### Computed maximum gap near the Fermi level, distance to the site's neighbours and change in volume per atom for point defects in crystals that contain tungsten

Listed below are 17 point defects in crystals that contain tungsten with their maximum gap near the Fermi level, distance to the site's neighbours and change in volume per atom, each worked out in VASP with r2SCAN+D3(BJ).

| crystal | crystal structure | defect | max. gap near the Fermi level (eV) | mean distance to neighbours (Å) | change in volume (%) |
|---|---|---|---|---|---|
| W3MoTe2Se6 | Pmm2 | I-doped, cell of 24 atoms | 0.7 | 2.750 | −0.382 |
| WMo3Se4S4 | R3m | Br-doped, cell of 24 atoms | 0.4 | 2.654 | 0.374 |
| WMoTeS3 | P3m1 | Se-doped, cell of 24 atoms | 0.6 | 2.540 | 1.095 |
| WMo3Se3S5 | Pm | As-doped, cell of 24 atoms | 0.7 | 2.530 | −0.189 |
| WMo3S8 | Pmm2 | As-doped, cell of 24 atoms | 0.6 | 2.518 | −0.164 |
| WSe2 | P6_3/mmc | Ru-doped, cell of 24 atoms | 0.3 | 2.508 | 0.209 |
| W4Se5S3 | Pm | 25% Ta | 0.6 | 2.505 | 1.604 |
| W4Te2SeS5 | Cm | 12.5% Ta | 0.5 | 2.475 | 0.412 |
| WS2 | P6_3/mmc | Ir-doped, cell of 24 atoms | 0.2 | 2.444 | 0.661 |
| W3MoS8 | Pmm2 | Nb-doped, cell of 24 atoms | 0.5 | 2.436 | 0.354 |
| W3MoSe8 | P-6m2 | S-doped, cell of 36 atoms | 1.1 | 2.407 | −0.521 |
| W2TeSe2S | P3m1 | P-doped, cell of 24 atoms | 0.3 | 2.406 | −1.099 |
| WSeS | P6_3mc | P-doped, cell of 24 atoms | 0.7 | 2.403 | −0.563 |
| WMoSe4 | P-6m2 | P-doped, cell of 24 atoms | 0.6 | 2.399 | −1.226 |
| WMoSe2S2 | Pm | 12.5% P | 0.3 | 2.389 | −0.512 |
| W4Te3Se5 | Cm | 10% P | 0.6 | 2.385 | −0.665 |
| WMoSeS3 | P3m1 | V-doped, cell of 24 atoms | 0.7 | 2.362 | −1.100 |

The change in volume per atom and the distance to the site's neighbours mostly go up together in this table: a larger change in volume per atom usually comes with a larger distance to the site's neighbours. Not every crystal fits, though. Ir-doped WS2 has a larger change in volume per atom than I-doped W3MoTe2Se6 (0.661 % against −0.382 %), yet a smaller distance to the site's neighbours (2.444 Å against 2.750 Å). On average, the change in volume per atom is −0.281 % for the 13 crystals that contain selenium and 0.486 % for the rest. Looking down the change in volume per atom column, the largest value belongs to W4Se5S3 with 25% Ta (1.604 %) and the smallest to P-doped WMoSe4 (−1.226 %).